Here are the bulk modulus, density and volume per atom I calculated for 10 crystals that contain silicon, using PET-OMat-S as implemented in UPET. The mean atomic mass is listed only for reference, since it follows from the formula rather than from the calculations.

| crystal | structure | bulk modulus (GPa) | mean atomic mass (u) | density (g/cm³) | volume per atom (Å³) |
|---|---|---|---|---|---|
| Si3Ge8C | Pm | 72.3 | 56.44 | 4.6 | 20.521 |
| Lu2Pd2Si | P4/mbm | 97.4 | 118.17 | 10.0 | 19.607 |
| Si5Ge3Sn3C5 | R3m | 102.1 | 48.41 | 4.8 | 16.627 |
| TiTaSi | P3_212 | 165.1 | 85.63 | 8.9 | 16.038 |
| PdPt5SiGe2 | Amm2 | 178.4 | 139.46 | 15.0 | 15.473 |
| HfTi2VSi4 | Pmmm | 133.1 | 54.69 | 6.0 | 15.021 |
| Ti7NiSi8 | Pm | 142.2 | 38.65 | 4.4 | 14.620 |
| CoNiPt2Si4 | Pm | 177.9 | 77.52 | 9.4 | 13.646 |
| WMoSi4 | P2 | 205.5 | 65.36 | 8.0 | 13.575 |
| FeCoSiGe | P2_1 | 176.8 | 53.87 | 7.6 | 11.733 |

The density ranges from 4.4 g/cm³ for Ti7NiSi8 up to 15.0 g/cm³ for PdPt5SiGe2. The density and the mean atomic mass broadly go together here, so that a higher density usually comes with a higher mean atomic mass. Not every pair fits, though. FeCoSiGe has a density of 7.6 g/cm³ and Si3Ge8C one of 4.6 g/cm³, so FeCoSiGe is the one with the higher density, and still its mean atomic mass of 53.87 u is lower than the 56.44 u of Si3Ge8C. Although the atoms of Si3Ge8C are heavier than those of FeCoSiGe, Si3Ge8C is less dense. The reason is the volume per atom: 20.521 Å³ for Si3Ge8C against 11.733 Å³ for FeCoSiGe. Density is mean atomic mass over volume per atom, so the extra room more than makes up for the heavier atoms.